The table lists the mean nearest-neighbour distance, maximum zone-centre phonon frequency without LO shift and minimum optical phonon frequency of 14 crystals of space group P-4m2, calculated with PBE in VASP.

```json
[
  {"crystal": "Hg2TeSe", "mean nearest-neighbour distance (Å)": 2.7733, "max. phonon at Γ, no LO shift (cm⁻¹)": 136, "min. optical phonon at Γ (cm⁻¹)": 14.8},
  {"crystal": "Pb2TeS", "mean nearest-neighbour distance (Å)": 2.9535, "max. phonon at Γ, no LO shift (cm⁻¹)": 176, "min. optical phonon at Γ (cm⁻¹)": 15.8},
  {"crystal": "Hg2TeS", "mean nearest-neighbour distance (Å)": 2.6984, "max. phonon at Γ, no LO shift (cm⁻¹)": 194, "min. optical phonon at Γ (cm⁻¹)": 17.6},
  {"crystal": "Na2InAgP2", "mean nearest-neighbour distance (Å)": 2.7857, "max. phonon at Γ, no LO shift (cm⁻¹)": 270, "min. optical phonon at Γ (cm⁻¹)": 41.1},
  {"crystal": "Zn3Sn2PbP6", "mean nearest-neighbour distance (Å)": 2.4437, "max. phonon at Γ, no LO shift (cm⁻¹)": 339, "min. optical phonon at Γ (cm⁻¹)": 44.4},
  {"crystal": "Cr2PCl", "mean nearest-neighbour distance (Å)": 2.4155, "max. phonon at Γ, no LO shift (cm⁻¹)": 374, "min. optical phonon at Γ (cm⁻¹)": 65.8},
  {"crystal": "Ga4AsP3", "mean nearest-neighbour distance (Å)": 2.4014, "max. phonon at Γ, no LO shift (cm⁻¹)": 362, "min. optical phonon at Γ (cm⁻¹)": 77.2},
  {"crystal": "MgZnS2", "mean nearest-neighbour distance (Å)": 2.3946, "max. phonon at Γ, no LO shift (cm⁻¹)": 338, "min. optical phonon at Γ (cm⁻¹)": 103.3},
  {"crystal": "Ni2PCl", "mean nearest-neighbour distance (Å)": 2.2149, "max. phonon at Γ, no LO shift (cm⁻¹)": 471, "min. optical phonon at Γ (cm⁻¹)": 113.8},
  {"crystal": "GePbC2", "mean nearest-neighbour distance (Å)": 2.1090, "max. phonon at Γ, no LO shift (cm⁻¹)": 615, "min. optical phonon at Γ (cm⁻¹)": 128.2},
  {"crystal": "Li2CuS2", "mean nearest-neighbour distance (Å)": 2.3710, "max. phonon at Γ, no LO shift (cm⁻¹)": 444, "min. optical phonon at Γ (cm⁻¹)": 146.5},
  {"crystal": "SiPbC2", "mean nearest-neighbour distance (Å)": 2.0247, "max. phonon at Γ, no LO shift (cm⁻¹)": 652, "min. optical phonon at Γ (cm⁻¹)": 186.9},
  {"crystal": "AlBP2", "mean nearest-neighbour distance (Å)": 2.1257, "max. phonon at Γ, no LO shift (cm⁻¹)": 657, "min. optical phonon at Γ (cm⁻¹)": 190.0},
  {"crystal": "ScAlN2", "mean nearest-neighbour distance (Å)": 1.9816, "max. phonon at Γ, no LO shift (cm⁻¹)": 643, "min. optical phonon at Γ (cm⁻¹)": 269.9}
]
```

At 2.9535 Å, the mean nearest-neighbour distance of Pb2TeS is the largest in the table. At 1.9816 Å, that of ScAlN2 is the smallest. Minimum optical phonon frequency and mean nearest-neighbour distance mostly change in opposite directions, with higher minimum optical phonon frequencies going along with smaller mean nearest-neighbour distances. Compare Pb2TeS and Hg2TeSe. With 15.8 cm⁻¹, the minimum optical phonon frequency of Pb2TeS is higher than the 14.8 cm⁻¹ of Hg2TeSe, yet its mean nearest-neighbour distance, 2.9535 Å, is larger than 2.7733 Å.